This page gives calculated electron affinity and band gap for 6 films with (100) faces. The calculations were done in VASP 6.6.1 at the PBE level. We relaxed the structures with r2SCAN first and then ran the calculations on them.

| crystal | crystal structure | film | electron affinity (eV) | band gap (eV) |
|---|---|---|---|---|
| AlIn2As3(100) | I-4m2 | 8.4 Å | 3.916 | 1.062 |
| Si5Ge(100) | Imm2 | 3.9 Å, H-capped | 2.964 | 2.090 |
| MgSb2O6(100) | P4_2/mnm | 9.4 Å | 6.307 | 1.856 |
| MgHg2Te3(100) | I-4m2 | 6.9 Å | 4.020 | 1.038 |
| GaAlN2(100) | P-4m2 | 4.7 Å | 3.909 | 1.351 |
| SnPb2Se3(100) | Immm | 8.5 Å | 3.522 | 0.948 |

The largest electron affinity in the table belongs to MgSb2O6(100) (6.307 eV), the smallest electron affinity to Si5Ge(100) (2.964 eV). In this table the band gap and the electron affinity do not seem to be related in any clear way.